### Crystals that contain zinc: heat capacity at 300 K and band gap

What follows is a table of heat capacity at 300 K and band gap for 15 crystals that contain zinc, computed with PBEsol in Quantum ESPRESSO.

```
crystal                    isobaric heat capacity at 300 K (J/(K·mol of atoms))  band gap (eV)
Y2ZnCu (Heusler)                                                           25.3          0.000
RbZnF3 (cubic perovskite)                                                  23.3          3.718
HfZn3 (Cu3Au type)                                                         24.9          0.000
ZnBeS2 (R3m)                                                               20.7          2.678
Zn3CdTe4 (P-43m)                                                           24.2          1.013
ZnF2 (rutile)                                                              21.8          3.443
LaZn (CsCl type)                                                           25.5          0.000
ZnAu (CsCl type)                                                           26.0          0.000
ZnBeSe2 (P-4m2)                                                            22.0          2.364
ZnAlRh2 (P4/mmm)                                                           23.4          0.000
ZnS (wurtzite)                                                             22.6          2.154
ZnHgSe2 (P-4m2)                                                            24.1          0.000
Li2ZnCdAs2 (P-4m2)                                                         23.5          0.214
ZnCdTeSe (R3m)                                                             24.2          0.000
ZnSe (zinc blende)                                                         23.8          1.245
```

The heat capacity at 300 K ranges from 20.7 J/(K·mol of atoms) for ZnBeS2 up to 26.0 J/(K·mol of atoms) for ZnAu. There is a tendency for a higher heat capacity at 300 K to go with a smaller band gap. It is a tendency, not a strict rule. An example that does not fit is Zn3CdTe4, whose heat capacity at 300 K of 24.2 J/(K·mol of atoms) is higher than the 23.4 J/(K·mol of atoms) of ZnAlRh2, while its band gap, at 1.013 eV, is larger than the 0.000 eV of ZnAlRh2. A similar heat capacity at 300 K does not guarantee a similar band gap. RbZnF3 and Li2ZnCdAs2 sit at 23.3 J/(K·mol of atoms) and 23.5 J/(K·mol of atoms), yet their band gap values are 3.718 eV and 0.214 eV. With PBEsol, calculated band gaps are usually smaller than measured ones.